# Table of density of states near the Fermi level and mean nearest-neighbour distance for crystals that contain vanadium

This table contains calculated values of density of states near the Fermi level and mean nearest-neighbour distance for 7 crystals that contain vanadium. The calculations used PBEsol and were carried out in VASP.

<table>
<tr><th>crystal</th><th>structure</th><th>DOS within 0.2 eV of the Fermi level (states/eV per atom)</th><th>mean nearest-neighbour distance (Å)</th></tr>
<tr><td>Zr2V3Mn</td><td>R-3m</td><td>1.183</td><td>2.610</td></tr>
<tr><td>VPd2Pt2Ge</td><td>Pmmm</td><td>0.763</td><td>2.517</td></tr>
<tr><td>NbVSi2</td><td>Immm</td><td>0.623</td><td>2.508</td></tr>
<tr><td>TaVBe2P2</td><td>P-6m2</td><td>0.802</td><td>2.229</td></tr>
<tr><td>Ba2VBiO6</td><td>P4/mmm</td><td>0.228</td><td>2.153</td></tr>
<tr><td>HfNb2V2N5</td><td>I4mm</td><td>0.587</td><td>2.100</td></tr>
<tr><td>NbVO4</td><td>Cmmm</td><td>0.571</td><td>1.972</td></tr>
</table>

Crystals with a higher density of states near the Fermi level mostly have a larger mean nearest-neighbour distance as well. The tendency does not hold for TaVBe2P2 compared with VPd2Pt2Ge. Although the density of states near the Fermi level of TaVBe2P2 is higher (0.802 states/eV per atom against 0.763 states/eV per atom), its mean nearest-neighbour distance, 2.229 Å, is smaller than the 2.517 Å of VPd2Pt2Ge.